We calculated the heat capacity at 300 K, shear modulus and transverse speed of sound of 13 crystals that contain cadmium with PET-OMAD-S as implemented in UPET 0.3.1, and the table that follows reports the values obtained.

| crystal | structure | isobaric heat capacity at 300 K (J/(K·mol of atoms)) | shear modulus (GPa) | transverse speed of sound (km/s) |
|---|---|---|---|---|
| MgCd3Te4 | P-43m | 24.21 | 12 | 1.508 |
| MgCd2Te3 | I-4m2 | 24.16 | 12 | 1.517 |
| Cd2TeS | P-4m2 | 23.90 | 14 | 1.627 |
| MgCd2Se3 | P3m1 | 23.80 | 13 | 1.659 |
| Cd4SeS3 | Cm | 23.44 | 16 | 1.780 |
| BeCdTeSe | Pmm2 | 22.77 | 24 | 2.091 |
| ZnCd3S4 | P-43m | 23.07 | 21 | 2.114 |
| SrCd2Si2 | I4/mmm | 24.60 | 27 | 2.195 |
| CdSO4 | Cmcm | 17.17 | 27 | 2.504 |
| CaCdF4 | P4/mmm | 23.00 | 34 | 2.661 |
| LiCdP | half-Heusler | 23.23 | 36 | 2.834 |
| CaCdC2O6 | R-3 | 16.27 | 33 | 2.918 |
| Be2CdS3 | I-4m2 | 20.26 | 38 | 3.235 |

On the whole, the transverse speed of sound is lower where the heat capacity at 300 K is higher, even if not every pair of crystals follows this pattern. An exception to the trend appears when SrCd2Si2 is compared with MgCd2Se3. The heat capacity at 300 K of SrCd2Si2, 24.60 J/(K·mol of atoms), is higher than that of MgCd2Se3, 23.80 J/(K·mol of atoms), and still its transverse speed of sound is higher, 2.195 km/s against 1.659 km/s. The heat capacity at 300 K of SrCd2Si2, 24.60 J/(K·mol of atoms), is the highest in the set, whereas that of CaCdC2O6, 16.27 J/(K·mol of atoms), is the lowest. With heat capacity at 300 K values of 23.07 J/(K·mol of atoms) and 23.23 J/(K·mol of atoms), ZnCd3S4 and LiCdP are nearly equal in this respect, while their transverse speed of sound values, 2.114 km/s and 2.834 km/s, are clearly apart.